**Density of states near the Fermi level, formation energy and mean nearest-neighbour distance of crystals that contain copper**

I calculated the density of states near the Fermi level, formation energy and mean nearest-neighbour distance of 11 crystals that contain copper with PBEsol, using SIESTA, and collect the results in the table below.

| crystal | structure | DOS within 0.2 eV of the Fermi level (states/eV per atom) | formation energy (eV/atom) | mean nearest-neighbour distance (Å) |
|---|---|---|---|---|
| MgCuAg | Imma | 0.386 | -0.08 | 2.6658 |
| InCu4Sn | F-43m | 0.229 | -0.01 | 2.6499 |
| TiAl2Cu | P4/mmm | 0.544 | -0.35 | 2.6202 |
| CuAg | P2_1/m | 0.308 | 0.10 | 2.5665 |
| Al2CuRh3 | P4/mmm | 0.511 | -0.73 | 2.5442 |
| Co2CuRu | C2/m | 1.480 | 0.25 | 2.5147 |
| LuYCu6 | R-3m | 0.515 | -0.13 | 2.5040 |
| NiCu7 | Fm-3m | 0.316 | 0.00 | 2.5035 |
| NiCu2 | Immm | 0.592 | 0.03 | 2.4775 |
| Cu3IO | Pm-3m | 0.305 | -0.08 | 2.2612 |
| Zn2CuGeO4 | R3m | 0.362 | -1.11 | 1.9639 |

- Of the crystals in the table, Co2CuRu has the highest density of states near the Fermi level, 1.480 states/eV per atom, and InCu4Sn has the lowest, 0.229 states/eV per atom.
- The density of states near the Fermi level and the formation energy show no consistent relation across these crystals.
- I find a clear difference in formation energy between Al2CuRh3 and LuYCu6, -0.73 eV/atom against -0.13 eV/atom, even though their densities of states near the Fermi level are close at 0.511 states/eV per atom and 0.515 states/eV per atom.